Crystals that contain barium: calculated band gap, maximum zone-centre phonon frequency without LO shift and volume per atom

We consider 17 crystals that contain barium. Their band gap, maximum zone-centre phonon frequency without LO shift and volume per atom were calculated at the rev-vdW-DF2 level with CP2K and are listed in the table.

| crystal | band gap (eV) | max. phonon at Γ, no LO shift (cm⁻¹) | volume per atom (Å³) |
|---|---|---|---|
| BaLiP (P-6m2) | 0.6 | 375.14 | 25.199 |
| BaLiAs (P-6m2) | 0.5 | 352.45 | 27.144 |
| BaAlGe (P-6m2) | 0.0 | 326.89 | 28.628 |
| BaLiBi (P-6m2) | 0.3 | 326.77 | 34.063 |
| BaPd2P2 (P4/mmm) | 0.0 | 297.05 | 20.920 |
| BaO (P6_3/mmc) | 2.2 | 273.54 | 25.804 |
| BaSe3 (Cmcm) | 0.0 | 252.17 | 33.972 |
| BaPd2P2 (I4/mmm) | 0.0 | 246.46 | 19.344 |
| Ba2TlPCl2 (P-6m2) | 0.5 | 244.79 | 35.169 |
| BaGe2 (CdI2 type) | 0.0 | 195.41 | 28.633 |
| BaGa2 (P6/mmm) | 0.0 | 188.19 | 29.022 |
| BaSe3 (P4/mbm) | 0.8 | 182.20 | 27.781 |
| BaSe3 (C2/m) | 0.0 | 163.94 | 29.976 |
| K3BaSe2I (P4/mmm) | 0.6 | 154.23 | 43.566 |
| BaSn2 (CdI2 type) | 0.0 | 142.52 | 36.640 |
| Ba3Te2Se (P-6m2) | 1.7 | 141.46 | 41.377 |
| BaTe (rock salt) | 1.5 | 95.33 | 43.557 |

Of all entries, K3BaSe2I shows the largest volume per atom and BaPd2P2 (I4/mmm) the smallest, at 43.566 Å³ and 19.344 Å³ respectively. As a rule, though not without exceptions, the crystals with the larger volumes per atom show the lower maximum zone-centre phonon frequencies without LO shift. BaLiBi runs against this trend. Its volume per atom is larger than that of BaSe3 (P4/mbm) (34.063 Å³ against 27.781 Å³), yet its maximum zone-centre phonon frequency without LO shift is higher (326.77 cm⁻¹ against 182.20 cm⁻¹). Averaged over the 4 crystals that contain phosphorus, the volume per atom is 25.158 Å³. For the remaining crystals, the average is 33.089 Å³.